We calculate the formation energy, volume per atom and density of 15 crystals that contain aluminium. We use r2SCAN and run the calculations in the unnamed code. The table below shows the results.

```
crystal             formation energy (eV/atom)  volume per atom (Å³)  density (g/cm³)
BaAl2SnO6 (P4/mmm)                      −2.439                10.670             6.32
KNb2AlO6 (P4/mmm)                       −2.346                12.797             4.51
AlB3AsN3 (P3m1)                         −0.765                 8.964             4.08
AlGa2N3 (C2/m)                          −0.579                 9.014             6.40
Al10Ni3PtRh (Pm)                        −0.539                15.810             5.21
Al2Pd9Ge (P4/mmm)                       −0.524                14.605            10.27
Al10Co3PtRh (Pm)                        −0.507                15.623             5.28
AlIn3P2N2 (Ima2)                        −0.275                18.933             5.06
Al5CuWMo (P4/mmm)                       −0.237                14.473             6.86
Ti6AlNi (Pm-3)                          −0.202                15.697             4.93
AlIn5As3N3 (P3m1)                       −0.081                20.569             5.84
Al2Cu3Ag (P3m1)                         −0.021                13.752             7.09
AlIn2BSb4 (Cm)                           0.075                29.020             5.40
AlGa (Pm)                                0.086                16.569             4.85
Al7Sn (P4/mmm)                           0.123                17.363             3.68
```

AlB3AsN3 shows the smallest volume per atom, 8.964 Å³. AlIn2BSb4 shows the largest, 29.020 Å³. As a rule, a higher formation energy comes with a larger volume per atom. The rule is a tendency, not a law. An exception is Al2Cu3Ag against Al10Ni3PtRh: Al2Cu3Ag has the higher formation energy of the two (−0.021 eV/atom against −0.539 eV/atom), yet its volume per atom of 13.752 Å³ is smaller than that of Al10Ni3PtRh (15.810 Å³).